We ran PBEsol calculations in VASP 6.6.1 on 13 crystals of space group C222 that contain silicon and collected their volume per atom and density in the table below. No calculation is needed for the mean atomic mass: it follows from the chemical formula.

| crystal | volume per atom (Å³) | density (g/cm³) | mean atomic mass (u) |
|---|---|---|---|
| AlSi2Se6 | 32.349 | 3.18 | 61.89 |
| Ti3VSi8 | 13.436 | 4.32 | 34.94 |
| Ti3NbSi8 | 13.937 | 4.58 | 38.43 |
| Ti2NbVSi8 | 13.595 | 4.73 | 38.69 |
| NbV2Si6 | 13.160 | 5.09 | 40.37 |
| NbCr2Si6 | 12.657 | 5.33 | 40.60 |
| V3Si4As2 | 13.085 | 5.85 | 46.11 |
| Nb2MoSi6 | 13.992 | 5.94 | 50.03 |
| HfNb2Si6 | 14.811 | 6.64 | 59.20 |
| Nb3Si4As2 | 14.903 | 6.70 | 60.10 |
| Ca2AuPd3Si4 | 17.431 | 6.75 | 70.87 |
| Zr3HfSi4Ge4 | 16.794 | 7.05 | 71.25 |
| Ta3Si4As2 | 14.901 | 9.97 | 89.45 |

Where the volume per atom is larger, the mean atomic mass is usually higher too. An exception to watch for is Ti3NbSi8. Its volume per atom of 13.937 Å³ is above the 13.085 Å³ of V3Si4As2, and still its mean atomic mass (38.43 u) is lower than that of V3Si4As2 (46.11 u). AlSi2Se6 and Ta3Si4As2 are another exception: AlSi2Se6 has the larger volume per atom (32.349 Å³ against 14.901 Å³), yet its mean atomic mass is lower (61.89 u against 89.45 u).